**Crystals of space group Cmcm that contain oxygen: band gap, density and volume per atom**

We calculated the band gap, density and volume per atom of 6 crystals of space group Cmcm that contain oxygen with PW91 in SIESTA, and the table summarizes the results. The mean atomic mass in the table is not a result of the calculations. It follows directly from the formula.

```
crystal   mean atomic mass (u)  band gap (eV)  density (g/cm³)  volume per atom (Å³)
SrLaFeO4                    49          0.000              6.1                  13.5
SrLaNiO4                    50          0.000              6.3                  13.2
MgSn2O5                     43          1.448              5.1                  13.9
TaAgO3                      67          1.695              6.3                  17.7
LiTaO3                      47          3.621              5.4                  14.5
KTaO3                       54          4.055              4.4                  20.3
```

The volume per atom and the band gap tend to go together in this table: a larger volume per atom usually comes with a larger band gap. Compare TaAgO3 with LiTaO3. Although TaAgO3 has the larger volume per atom (17.7 Å³ versus 14.5 Å³), its band gap of 1.695 eV is smaller than the 3.621 eV of LiTaO3. The mean band gap is 3.124 eV for the 3 crystals that contain tantalum and 0.483 eV for all others. One should expect slightly too large volumes from PW91, and therefore slightly too low densities.